## Mean nearest-neighbour distance and electron–phonon coupling constant for a set of crystals that contain silver

For 11 crystals that contain silver, the mean nearest-neighbour distance and electron–phonon coupling constant were calculated with PBEsol using the unnamed code. The results are given below.

```
crystal             mean nearest-neighbour distance (Å)  electron–phonon coupling λ
Ag2AuSn (P-6m2)                                   2.880                        0.52
AgAu3 (Cu3Au type)                                2.879                        0.16
LiAg7 (Fm-3m)                                     2.852                        0.15
Al7Ag (Fm-3m)                                     2.841                        0.42
Al5Ag (C2/m)                                      2.822                        0.49
Al3Ag (Pmmm)                                      2.812                        0.46
TiAg (P-3m1)                                      2.803                        0.78
TiGa2Ag (P4/mmm)                                  2.774                        0.22
LiAg (I4_1/amd)                                   2.768                        0.25
AgPtMo2 (Pmm2)                                    2.712                        0.36
AlNiAg (I4mm)                                     2.505                        0.27
```

Ag2AuSn shows the largest mean nearest-neighbour distance, 2.880 Å, while AlNiAg shows the smallest mean nearest-neighbour distance, 2.505 Å. No consistent relation between the electron–phonon coupling constant and the mean nearest-neighbour distance is apparent here.